# Calculated values of maximum shift of a host atom and defect formation energy: hydrogen interstitials in crystals that contain selenium

For each of the 17 hydrogen interstitials in crystals that contain selenium below, the maximum shift of a host atom and defect formation energy were calculated with rev-vdW-DF2, using VASP.

```json
[
  {"crystal": "MoTeSe", "crystal structure": "P-6m2", "defect": "H interstitial, cell of 25 atoms", "max. shift of a host atom (Å)": 0.03, "defect formation energy (eV)": 1.04},
  {"crystal": "WMoTe2Se2", "crystal structure": "P-6m2", "defect": "H interstitial, cell of 25 atoms", "max. shift of a host atom (Å)": 0.04, "defect formation energy (eV)": 0.46},
  {"crystal": "Mo4Se7S", "crystal structure": "Pm", "defect": "H interstitial, cell of 25 atoms", "max. shift of a host atom (Å)": 0.05, "defect formation energy (eV)": 1.08},
  {"crystal": "Mo4Te7Se", "crystal structure": "P3m1", "defect": "H interstitial, cell of 37 atoms", "max. shift of a host atom (Å)": 0.07, "defect formation energy (eV)": 0.64},
  {"crystal": "WMo3Te6Se2", "crystal structure": "Pmm2", "defect": "H interstitial, cell of 25 atoms", "max. shift of a host atom (Å)": 0.07, "defect formation energy (eV)": 0.53},
  {"crystal": "WMo3Te3Se5", "crystal structure": "P3m1", "defect": "H interstitial, cell of 37 atoms", "max. shift of a host atom (Å)": 0.08, "defect formation energy (eV)": 0.79},
  {"crystal": "W2TeSe3", "crystal structure": "P3m1", "defect": "H interstitial, cell of 25 atoms", "max. shift of a host atom (Å)": 0.08, "defect formation energy (eV)": 1.15},
  {"crystal": "WMoSe4", "crystal structure": "P-6m2", "defect": "H interstitial, cell of 25 atoms", "max. shift of a host atom (Å)": 0.08, "defect formation energy (eV)": 1.11},
  {"crystal": "Sb4Te5Se", "crystal structure": "C2/m", "defect": "H interstitial, cell of 31 atoms", "max. shift of a host atom (Å)": 0.16, "defect formation energy (eV)": 1.16},
  {"crystal": "PtSnSe3S", "crystal structure": "P3m1", "defect": "H interstitial, cell of 25 atoms", "max. shift of a host atom (Å)": 0.19, "defect formation energy (eV)": 0.44},
  {"crystal": "Sn3Se5S", "crystal structure": "P31m", "defect": "H interstitial, cell of 28 atoms", "max. shift of a host atom (Å)": 0.22, "defect formation energy (eV)": 0.33},
  {"crystal": "SnSe2", "crystal structure": "CdI2 type", "defect": "H interstitial, cell of 28 atoms", "max. shift of a host atom (Å)": 0.26, "defect formation energy (eV)": 0.59},
  {"crystal": "SnSeS", "crystal structure": "P6_3mc", "defect": "H interstitial, cell of 25 atoms", "max. shift of a host atom (Å)": 0.29, "defect formation energy (eV)": 0.39},
  {"crystal": "NiTeSe", "crystal structure": "P3m1", "defect": "H interstitial, cell of 28 atoms", "max. shift of a host atom (Å)": 0.37, "defect formation energy (eV)": 0.83},
  {"crystal": "In4Se3S", "crystal structure": "P3m1", "defect": "H interstitial, cell of 33 atoms", "max. shift of a host atom (Å)": 0.47, "defect formation energy (eV)": 1.48},
  {"crystal": "Pt2Se3S", "crystal structure": "P3m1", "defect": "H interstitial, cell of 25 atoms", "max. shift of a host atom (Å)": 0.47, "defect formation energy (eV)": 0.66},
  {"crystal": "GaInSe2", "crystal structure": "P-3m1", "defect": "H interstitial, cell of 33 atoms", "max. shift of a host atom (Å)": 0.57, "defect formation energy (eV)": 1.24}
]
```

The defect formation energy ranges from 0.33 eV for the H interstitial in Sn3Se5S to 1.48 eV for the H interstitial in In4Se3S. Within this set, the defect formation energy and the maximum shift of a host atom vary largely independently of each other. Averaged over the 4 crystals that contain tin, the defect formation energy is 0.44 eV, compared with 0.94 eV for the others.

Defect energies are given for neutral defects, with atoms exchanged with the pure elements.